**The maximum zone-centre phonon frequency without LO shift, density and bulk modulus of crystals of space group P3m1**

The table below holds the maximum zone-centre phonon frequency without LO shift, density and bulk modulus of 9 crystals of space group P3m1, obtained from PBEsol calculations performed in VASP 6.6.1.

| crystal | max. phonon at Γ, no LO shift (cm⁻¹) | density (g/cm³) | bulk modulus (GPa) |
|---|---|---|---|
| AlIn2Bi3 | 269.7 | 6.821 | 37.8 |
| AlGa3In2Sb6 | 314.7 | 5.387 | 48.2 |
| Ga3SbP2 | 357.0 | 4.779 | 69.5 |
| SrHfS3 | 356.6 | 5.307 | 70.3 |
| Al2Ga3InP6 | 453.4 | 3.704 | 81.3 |
| Al4PN3 | 746.0 | 3.010 | 151.2 |
| NbGaN2 | 598.6 | 6.413 | 191.1 |
| CuAgRhIr | 242.3 | 13.826 | 214.5 |
| AlGaB2N4 | 1183.1 | 4.328 | 249.2 |

With 13.826 g/cm³, CuAgRhIr shows the highest density. Al4PN3 shows the lowest, with 3.010 g/cm³. A higher density mostly goes with a lower maximum zone-centre phonon frequency without LO shift. The trend does not hold for NbGaN2 and Ga3SbP2. Although the density of NbGaN2 is higher (6.413 g/cm³ versus 4.779 g/cm³), its maximum zone-centre phonon frequency without LO shift, 598.6 cm⁻¹, is higher than that of Ga3SbP2, 357.0 cm⁻¹. Averaged over the 3 crystals that contain phosphorus, the density is 3.831 g/cm³. The remaining crystals average 7.014 g/cm³.